Band gaps for a set of crystals of space group Cm

For 8 crystals of space group Cm, we calculated the band gaps with rev-vdW-DF2, using CP2K. The results are collected in the table below. We did not relax the structures with the same method: that step was done with PBEsol. The mean atomic mass is listed for reference and follows from the formula, not from any calculation.

| crystal | mean atomic mass (u) | band gap (eV) |
|---|---|---|
| GeSnTe2 | 111.63 | 0.277 |
| GeSnSb2Te3Se2 | 108.40 | 0.000 |
| W2MoSi4Ge2 | 80.14 | 0.000 |
| ZrHfTa4Nb6N12 | 71.63 | 0.000 |
| GaIn3N4 | 58.78 | 0.000 |
| Al3GaIn2P6 | 47.18 | 1.465 |
| Al3Ga2InP6 | 43.42 | 1.551 |
| ScGaO3 | 32.54 | 2.849 |

- For the 4 entries that contain gallium, the band gap averages 1.466 eV. The remaining entries average 0.069 eV.
- In most cases, the crystal with the larger band gap has the lower mean atomic mass.
- An example that does not fit is GeSnTe2, whose band gap (0.277 eV) is larger than that of ZrHfTa4Nb6N12 (0.000 eV), although its mean atomic mass (111.63 u) is higher than that of ZrHfTa4Nb6N12 (71.63 u).